# Electron affinity and ionisation energy for a set of films that contain germanium

This table holds the electron affinity and ionisation energy of 9 films that contain germanium. All values were computed in SIESTA at the optB88-vdW level. Structural relaxation was done first, with PBEsol, and the calculations here were run on the resulting structures.

```
crystal,crystal structure,film,electron affinity (eV),ionisation energy (eV)
GeSnO4(100),P-42_1m,6.9 Å,6.470,8.186
HfGeO4(100),Cmmm,9.8 Å,7.215,7.831
SiGeO4(010),Cmmm,9.2 Å,5.830,7.740
ZrGeO4(001),I4_1/a,7.9 Å,3.813,7.624
Si2GeN4(010),P2_1/m,4.4 Å,5.424,6.030
Sc2GeTe2Se2(100),Imm2,5.6 Å,4.062,4.697
GeTe(11-20),R3m,12.5 Å,4.034,4.684
TiNiGe(110),–,"8 Å, Ge at the surface",3.898,3.972
Ti2Ni2SiGe(110),–,"8 Å, Si at the surface",3.784,3.838
```

Crystals with a larger electron affinity mostly have a higher ionisation energy as well, though not in every case. Compare Sc2GeTe2Se2(100) and ZrGeO4(001): the electron affinity is 4.062 eV for Sc2GeTe2Se2(100) and 3.813 eV for ZrGeO4(001), while the ionisation energy is 4.697 eV and 7.624 eV. So here the larger electron affinity goes with the lower ionisation energy. A similar electron affinity does not mean a similar ionisation energy: ZrGeO4(001) and Ti2Ni2SiGe(110) have electron affinities of 3.813 eV and 3.784 eV but ionisation energies of 7.624 eV and 3.838 eV.